Oxygen vacancies: gap between filled and empty levels and maximum shift of a host atom

Below are the calculated gap between filled and empty levels and maximum shift of a host atom of 10 oxygen vacancies. The calculations used PBEsol as implemented in the unnamed plane-wave code.

```
crystal    crystal structure                                               defect  gap between filled and empty levels (eV)  max. shift of a host atom (Å)
Ti3GeO8                 C2/m            O vacancy (site 1 of 3), cell of 47 atoms                                     1.084                            0.3
Si3GeO8                 Cmmm            O vacancy (site 3 of 3), cell of 23 atoms                                     3.526                            0.7
K2TaNbO6                Pmm2            O vacancy (site 4 of 5), cell of 29 atoms                                     0.000                            0.2
AlInO3              P6_3/mmc            O vacancy (4-fold site), cell of 39 atoms                                     0.893                            0.2
MgZn4O5                  I-4           O vacancy (next to 4 Zn), cell of 39 atoms                                     1.750                            0.2
Mg2ZnO3               P2_1/m  O vacancy (next to 4 Mg and 2 Zn), cell of 23 atoms                                     1.955                            0.3
Zr2HfGeO8                 Pm            O vacancy (site 4 of 8), cell of 23 atoms                                     3.472                            0.9
Lu3GaO6                  R-3            O vacancy (site 1 of 2), cell of 39 atoms                                     2.741                            0.6
Mg5Cd2O7                C2/m            O vacancy (site 4 of 4), cell of 41 atoms                                     2.020                            0.7
MgSnO2                P2_1/m  O vacancy (next to 3 Mg and 1 Sn), cell of 31 atoms                                     0.496                            0.5
```

- Crystals with a larger gap between filled and empty levels tend to have a larger maximum shift of a host atom as well, though not in every case.
- The comparison of the O vacancy in MgZn4O5 with the O vacancy in MgSnO2 runs against the tendency: the gap between filled and empty levels of the O vacancy in MgZn4O5 is larger (1.750 eV against 0.496 eV), whereas its maximum shift of a host atom is smaller (0.2 Å against 0.5 Å).
- Separating the table into crystals that contain germanium and those that do not gives mean maximum shifts of a host atom of 0.6 Å for the 3 in the first group and 0.4 Å for the rest.